### A table of volume per atom, formation energy and estimated Vickers hardness for crystals of four elements

For 9 crystals of four elements, volume per atom, formation energy and estimated Vickers hardness were computed with UPET 0.3.1 at the PET-OMat-S level and are collected below. Whether each of these crystals can be synthesised is not settled by such calculations. Some of them exist only on paper.

```
crystal             volume per atom (Å³)  formation energy (eV/atom)  estimated Vickers hardness (GPa)
AlGa3Sb2P2 (Cm)                     25.2                     −0.2350                               5.4
AlGa5Sb2As4 (P1)                    25.7                     −0.2704                               5.3
AlGaInSb3 (Cc)                      32.1                     −0.1253                               3.6
GaBAsP (Pmm2)                       17.2                     −0.0767                               9.7
Al4Ga2Sb3P3 (Pm)                    25.2                     −0.2704                               5.0
Si6Ge3Sn2C (Cm)                     21.4                      0.2607                               6.3
Al4GaInAs6 (C222)                   24.5                     −0.4059                               5.5
In4As2PN (Cm)                       24.9                     −0.0547                               4.4
Si4Ge2SnC3 (I-4m2)                  15.6                      0.3760                              10.0
```

Crystals with a higher estimated Vickers hardness tend to have a smaller volume per atom. An exception is AlGa5Sb2As4, whose estimated Vickers hardness of 5.3 GPa exceeds that of In4As2PN (4.4 GPa), yet whose volume per atom (25.7 Å³) is larger than that of In4As2PN (24.9 Å³). Among the 5 crystals that contain aluminium, the mean estimated Vickers hardness is 5.0 GPa. For all others it is 7.6 GPa. Across the set, estimated Vickers hardness spans 3.6 GPa (AlGaInSb3) to 10.0 GPa (Si4Ge2SnC3).